Listed below are 17 crystals that contain tin with their volume per atom and density, as computed with PBE in VASP.

```
crystal   structure  volume per atom (Å³)  density (g/cm³)
SnAs2        I4/mmm                 22.77              6.5
Sn5H          F-43m                 27.78              5.9
Co2Sn         P-6m2                 15.96              8.2
SnH            R-3m                 15.45              6.4
Sn2As2Te       Immm                 26.23              6.5
CoSn         P6/mmm                 17.12              8.6
SnH5         P4/mmm                  9.15              3.7
Ga2SnSe3       P4mm                 27.22              5.0
ZnSn      CsCl type                 22.19              6.9
SnTe3        P4/mmm                 32.87              6.3
ZnSnN            P1                 17.45              6.3
SnO              P1                 18.71              6.0
MgSnO4        F-43m                 11.51              5.0
SnTe       wurtzite                 41.51              4.9
GeSn2          P3m1                 32.35              5.3
Si2Sn     CdI2 type                 20.57              4.7
Sn2As2Te     P6/mmm                 29.05              5.9
```

Of the crystals listed, CoSn has the highest density (8.6 g/cm³) and SnH5 the lowest (3.7 g/cm³). For these crystals, the volume per atom and the density appear unrelated. Density is obtained as the mean atomic mass divided by the volume per atom. For masses in u and volumes in Å³, the quotient is converted to g/cm³ by a factor of 1.6605.